### Crystals that contain aluminium: mean nearest-neighbour distance and transverse speed of sound

The table below gives the mean nearest-neighbour distance and transverse speed of sound of 7 crystals that contain aluminium. All values were obtained from PET-OMAD-S calculations carried out in UPET 0.3.1.

\begin{tabular}{lrrr}
\hline
crystal & structure & mean nearest-neighbour distance (Å) & transverse speed of sound (km/s) \\
\hline
MgAl2 & cubic Laves & 2.855 & 2.6 \\
LiAl3Ag2Te6 & P31m & 2.735 & 1.5 \\
TiAl2 & fluorite & 2.663 & 2.2 \\
Al2Cu & I4/mmm & 2.603 & 2.0 \\
Al2SbAs & Pmc2\_1 & 2.514 & 2.7 \\
AlGa2InS6 & R3 & 2.396 & 2.8 \\
YAl2InN4 & Cm & 1.963 & 2.9 \\
\hline
\end{tabular}

The highest transverse speed of sound in the table is that of YAl2InN4 (2.9 km/s), and the lowest is that of LiAl3Ag2Te6 (1.5 km/s). Crystals with a higher transverse speed of sound generally have a smaller mean nearest-neighbour distance. The comparison of MgAl2 with Al2Cu runs counter to this trend. Although MgAl2 has the higher transverse speed of sound of the two (2.6 km/s against 2.0 km/s), its mean nearest-neighbour distance is larger (2.855 Å against 2.603 Å).